## Comparison of distance to the site's neighbours and density of states near the Fermi level across point defects in crystals that contain nickel

Each row gives the calculated distance to the site's neighbours and density of states near the Fermi level for one of 9 point defects in crystals that contain nickel. The calculations used PBE, run in the unnamed code.

```
crystal     crystal structure                                            defect  mean distance to neighbours (Å)  DOS within 0.4 eV of the Fermi level (states/eV per atom)
Ni3S2                     R32  12.5% Cl, −3% biaxial strain in the (0001) plane                           2.3390                                                      0.562
Ni3Sn2Sb2                C2/m     10% Si, −1% biaxial strain in the (001) plane                           2.4730                                                      0.438
Fe2Ni5                   Immm                                            10% Co                           2.5007                                                      1.012
Fe5Ni4Pt                 Pmmm                                          12.5% Co                           2.5524                                                      0.816
FeNi4Ir2Ge               Pmmm   25% Cu, −0.5% biaxial strain in the (100) plane                           2.6064                                                      0.828
NiSi                     Pnma                                          6.25% Au                           2.6065                                                      0.306
Ni3Pt2                   C2/m                        Fe-doped, cell of 30 atoms                           2.6340                                                      1.382
Cd2Ni3Sn2                C2/m                                            10% In                           2.6974                                                      0.615
Ni2AuSn                P4/mmm                        In-doped, cell of 32 atoms                           2.7994                                                      0.583
```

No crystal in the table exceeds the distance to the site's neighbours of In-doped Ni2AuSn, which is 2.7994 Å. None falls below that of Ni3S2 with 12.5% Cl, which is 2.3390 Å. No clear relation between distance to the site's neighbours and density of states near the Fermi level is apparent in this table.